Point defects in crystals that contain gold: defect formation energy, outward shift of the neighbours and maximum shift of a host atom

The defect formation energy, outward shift of the neighbours and maximum shift of a host atom of 12 point defects in crystals that contain gold were calculated with PBEsol in VASP 6.6.1 and are tabulated below.

| crystal | crystal structure | defect | defect formation energy (eV) | mean outward shift of neighbours (Å) | max. shift of a host atom (Å) |
|---|---|---|---|---|---|
| Al4CuAu | I422 | Al-on-Cu antisite, cell of 24 atoms | 0.48 | 0.08 | 0.1 |
| MgAu | CsCl type | Au-on-Mg antisite, cell of 32 atoms | 2.15 | 0.06 | 0.1 |
| Y3Au2 | P4/mbm | Au vacancy, cell of 29 atoms | 2.48 | 0.01 | 0.1 |
| BaInAuAs2 | P3m1 | Au-on-As antisite (3-fold site), cell of 30 atoms | 0.63 | 0.00 | 0.2 |
| InAgAu | half-Heusler | Ag-on-Au antisite, cell of 24 atoms | 0.54 | −0.01 | 0.0 |
| Au3Pd | Cu3Au type | Pd-on-Au antisite, cell of 32 atoms | 0.33 | −0.02 | 0.0 |
| MnAuSn | half-Heusler | Sn vacancy, cell of 23 atoms | 2.79 | −0.03 | 0.0 |
| AgAu2 | Immm | Ag vacancy, cell of 26 atoms | 0.79 | −0.04 | 0.1 |
| AgAu3 | Cu3Au type | Au vacancy, cell of 31 atoms | 0.71 | −0.05 | 0.1 |
| CaAl9CoAu | P-6m2 | Al vacancy (2-fold site), cell of 23 atoms | 0.76 | −0.06 | 0.2 |
| Au5Sn | R32 | Sn vacancy, cell of 23 atoms | 0.87 | −0.08 | 0.1 |
| MnAu | CsCl type | Au vacancy, cell of 31 atoms | 1.59 | −0.08 | 0.1 |

The table shows no clear relation between defect formation energy and outward shift of the neighbours.